### Worked example: band gaps of crystals of space group Pmm2 that contain selenium

Consider the 9 crystals of space group Pmm2 that contain selenium in the table below, whose band gaps have been obtained from r2SCAN calculations run in GPAW. Only the mean atomic mass does not stem from the calculations, since the formula already determines it.

| crystal | band gap (eV) | mean atomic mass (u) |
|---|---|---|
| ZnCdHg2Se2S2 | 0.445 | 100.1 |
| CdHgTeSe | 0.158 | 129.9 |
| SnPb3Se2S2 | 0.499 | 120.3 |
| Cd4Te3Se | 0.970 | 113.9 |
| Ta3NbSe10 | 0.000 | 101.8 |
| TaNbSe5 | 0.791 | 95.5 |
| Cu3SbSe4 | 0.000 | 78.5 |
| Cd2Ge2Te2SeS | 0.000 | 92.0 |
| Mg3HgSe2S2 | 1.901 | 61.9 |

Sorting the crystals by mean atomic mass leaves the band gap scattered, so within this table the two are not clearly related.